Using Quantum ESPRESSO 7.5 with LDA, I calculated the band gap and electronic permittivity of 10 crystals that contain gallium, and these are the values. Before these calculations, the structures were relaxed with PBEsol. Unlike the other columns, the mean atomic mass follows directly from the formula.

```
crystal	structure	band gap (eV)	electronic relative permittivity	mean atomic mass (u)
ScAlGa2N4	P-42m	2.56	5.985	33.4
ScGaInN3	P3m1	1.47	9.551	45.3
GaBN2	P3m1	3.40	5.408	27.1
GaAl3N4	P-43m	3.34	4.865	25.8
YAlGaN3	P3m1	1.74	6.588	37.9
ScGaN2	P3m1	2.19	6.605	35.7
Al2GaInN4	P-42m	1.98	5.618	36.8
GaAl3N4	Pm-3m	1.70	5.766	25.8
GaN	wurtzite	1.96	5.794	41.9
GaAlN2	P3m1	2.89	5.097	31.2
```

Crystals with a larger band gap mostly have a lower electronic permittivity. An exception to this tendency: ScGaN2 has a band gap of 2.19 eV, above the 1.70 eV of GaAl3N4 (Pm-3m), but its electronic permittivity (6.605) is higher than that of GaAl3N4 (Pm-3m) (5.766). Of all entries, GaBN2 shows the largest band gap, at 3.40 eV, while the smallest band gap belongs to ScGaInN3, at 1.47 eV.